### Table of work function and maximum atomic spin moment for films with (100) faces

This table collects calculated work function and maximum atomic spin moment for 7 films with (100) faces. The method throughout is revPBE, and the program is SIESTA. The crystal structures were relaxed beforehand with PBE, a different method from the one used for the values here.

| crystal | crystal structure | film | work function (eV) | max. spin moment of an atom (μB) |
|---|---|---|---|---|
| Fe7Os2C3(100) | – | 8 Å, Os at the surface | 4.7 | 2.778 |
| Fe7Co2C3(100) | – | 8 Å, Co at the surface | 3.7 | 2.922 |
| LiFeAs(100) | P4/nmm | 5.7 Å | 3.7 | 2.091 |
| Fe7Ru2C3(100) | – | 8 Å, Ru at the surface | 3.8 | 2.957 |
| CaCo2P2(100) | I4/mmm | 3.9 Å | 4.2 | 0.000 |
| Fe3C(100) | – | 8 Å, Fe at the surface | 3.5 | 2.820 |
| TiNbO4(100) | I-4m2 | 5.9 Å | 3.5 | 0.266 |

In this table the maximum atomic spin moment and the work function show no clear relation to each other. Although the maximum atomic spin moment of Fe7Os2C3(100) (2.778 μB) is close to that of Fe3C(100) (2.820 μB), their work functions are well apart, at 4.7 eV and 3.5 eV.